Calculated mean nearest-neighbour distances of crystals of space group Cm that contain sulfur

For 17 crystals of space group Cm that contain sulfur we compute the mean nearest-neighbour distances with SevenNet-l3i5+D3(BJ), using SevenNet, and collect the results in the table below. The calculations do not produce the mean atomic mass. We obtain it from the formula.

```
crystal,mean nearest-neighbour distance (Å),mean atomic mass (u)
Zn8TeSeS6,2.3574,57.6
Sc2AlGaS6,2.3762,37.9
Ga4Se3S,2.4196,68.5
MoSeS,2.4482,69.0
Pt2Sn2SeS7,2.4716,77.6
Mo4Te3SeS4,2.4956,81.2
W4Se7S,2.4982,110.0
MgCd3Se2S2,2.5318,72.9
GaIn3Se3S,2.5413,85.4
Zn3Hg2Te3S2,2.5699,104.4
Hf2Sn2Se3S5,2.5849,82.6
ZrHfSe2S2,2.5852,82.0
Sn2SeS3,2.6019,68.8
SnSeS,2.6316,76.6
In6TeSe4S,2.6828,97.0
In4Te5S,2.6948,112.9
Bi2Sb2TeSe3S2,2.7846,109.0
```

Among these crystals, Bi2Sb2TeSe3S2 has the largest mean nearest-neighbour distance, 2.7846 Å, and Zn8TeSeS6 the smallest, 2.3574 Å. The mean atomic mass and the mean nearest-neighbour distance largely move together: where the mean atomic mass is higher, the mean nearest-neighbour distance is usually larger too. One exception concerns W4Se7S and SnSeS: W4Se7S has the higher mean atomic mass, 110.0 u compared with 76.6 u, but its mean nearest-neighbour distance, 2.4982 Å, is smaller than the 2.6316 Å of SnSeS. Mo4Te3SeS4 and Sn2SeS3 form a further exception. Mo4Te3SeS4 has the higher mean atomic mass (81.2 u against 68.8 u), but its mean nearest-neighbour distance of 2.4956 Å is smaller than the 2.6019 Å of Sn2SeS3.